For 14 sheets that contain sulfur, the electron affinity and ionisation energy were calculated with rev-vdW-DF2 in VASP and are given below.

| crystal | form | electron affinity (eV) | ionisation energy (eV) |
|---|---|---|---|
| SnS | 3 layers | 3.607 | 4.595 |
| Ge4SeS3 | single layer | 3.628 | 4.766 |
| W2Te3S | single layer | 3.832 | 4.971 |
| W2SeS3 | 2 layers | 3.868 | 5.133 |
| GaS | turned 180°, S over Ga | 4.054 | 6.146 |
| Pt3Se4S2 | single layer | 4.625 | 5.902 |
| PtSnSe2S2 | single layer | 4.933 | 5.626 |
| CoPS3 | 2 layers | 5.000 | 5.145 |
| Ge2Sb2S5 | parallel, S over Sb | 5.076 | 5.621 |
| PtSnSe3S | 2 layers | 5.210 | 5.665 |
| Bi2S3 | parallel, S over S | 5.512 | 6.465 |
| CrCoS2Br2 | single layer | 5.744 | 5.926 |
| Hf2TiS6 | 2 layers | 5.792 | 6.302 |
| HfS2 | 4 layers | 6.162 | 6.534 |

In the table, SnS has the smallest electron affinity, 3.607 eV, and HfS2 the largest, 6.162 eV. Where the ionisation energy is higher, the electron affinity is usually larger too.

Compare GaS and Ge2Sb2S5: ionisation energy 6.146 eV and 5.621 eV, electron affinity 4.054 eV and 5.076 eV. Despite the higher ionisation energy, GaS has the smaller electron affinity. The ionisation energy of W2SeS3 (5.133 eV) is close to that of CoPS3 (5.145 eV). Their electron affinities, 3.868 eV and 5.000 eV, are not.